Calculated values of density of states near the Fermi level and mean nearest-neighbour distance for a set of crystals of space group Pmmn that contain silicon

For this table we calculated the density of states near the Fermi level and mean nearest-neighbour distance of 8 crystals of space group Pmmn that contain silicon, using r2SCAN as implemented in VASP 6.6.1. Mean atomic masses are taken from the formulas and are not part of the calculated output.

<table>
<tr><th>crystal</th><th>DOS within 0.2 eV of the Fermi level (states/eV per atom)</th><th>mean atomic mass (u)</th><th>mean nearest-neighbour distance (Å)</th></tr>
<tr><td>PdSi</td><td>0.227</td><td>67</td><td>2.4482</td></tr>
<tr><td>PtSi</td><td>0.122</td><td>112</td><td>2.4147</td></tr>
<tr><td>CoSi</td><td>0.342</td><td>44</td><td>2.3316</td></tr>
<tr><td>Nb2SiC</td><td>0.507</td><td>56</td><td>2.2466</td></tr>
<tr><td>Ti2SiC</td><td>0.348</td><td>34</td><td>2.1899</td></tr>
<tr><td>TiTaSiGe</td><td>0.416</td><td>82</td><td>2.5682</td></tr>
<tr><td>NiPdSi2</td><td>0.254</td><td>55</td><td>2.3628</td></tr>
<tr><td>NiSi</td><td>0.257</td><td>43</td><td>2.3335</td></tr>
</table>

Crystals with a higher mean atomic mass tend to have a larger mean nearest-neighbour distance as well, though not in every case. An example that goes the other way: the mean atomic mass of Nb2SiC (56 u) is higher than that of NiSi (43 u), and still Nb2SiC has a smaller mean nearest-neighbour distance, 2.2466 Å compared with 2.3335 Å.